**Results for point defects in crystals that contain magnesium: gap between filled and empty levels and defect formation energy**

Each row of the table is one of 9 point defects in crystals that contain magnesium. The columns hold gap between filled and empty levels and defect formation energy, and these were computed in VASP 6.6.1 with r2SCAN.

```json
[
  {"crystal": "MgVO2", "crystal structure": "C2/m", "defect": "Li interstitial, cell of 33 atoms", "gap between filled and empty levels (eV)": 0.0, "defect formation energy (eV)": 5.3},
  {"crystal": "Mg3Zn5O8", "crystal structure": "Pm", "defect": "O vacancy (site 4 of 8), cell of 31 atoms", "gap between filled and empty levels (eV)": 2.0, "defect formation energy (eV)": 4.3},
  {"crystal": "Mg2Zn4Te5Se", "crystal structure": "P3m1", "defect": "Te vacancy (site 4 of 5), cell of 35 atoms", "gap between filled and empty levels (eV)": 1.4, "defect formation energy (eV)": 3.5},
  {"crystal": "MgPbTeSe", "crystal structure": "R3m", "defect": "Te-on-Mg antisite, cell of 28 atoms", "gap between filled and empty levels (eV)": 0.8, "defect formation energy (eV)": 3.4},
  {"crystal": "MgZn3O4", "crystal structure": "Pmm2", "defect": "Zn-on-Mg antisite, cell of 32 atoms", "gap between filled and empty levels (eV)": 1.6, "defect formation energy (eV)": 2.5},
  {"crystal": "NaMgAs", "crystal structure": "P4/nmm", "defect": "As interstitial, cell of 49 atoms", "gap between filled and empty levels (eV)": 0.4, "defect formation energy (eV)": 1.9},
  {"crystal": "LiMgAs", "crystal structure": "half-Heusler", "defect": "Li-on-Mg antisite, cell of 48 atoms", "gap between filled and empty levels (eV)": 0.0, "defect formation energy (eV)": 0.9},
  {"crystal": "MgMnTeO6", "crystal structure": "P312", "defect": "Mn interstitial, cell of 28 atoms", "gap between filled and empty levels (eV)": 0.0, "defect formation energy (eV)": -0.1},
  {"crystal": "Mg2ZnO3", "crystal structure": "P-3m1", "defect": "Mg-on-Zn antisite, cell of 48 atoms", "gap between filled and empty levels (eV)": 3.9, "defect formation energy (eV)": -3.0}
]
```

The defect formation energy does not follow the gap between filled and empty levels in any obvious way. Neither one rises or falls with the other across the table.

The defects have no charge. When atoms are added or removed, they are exchanged with the pure elements, and the energies are given on that basis.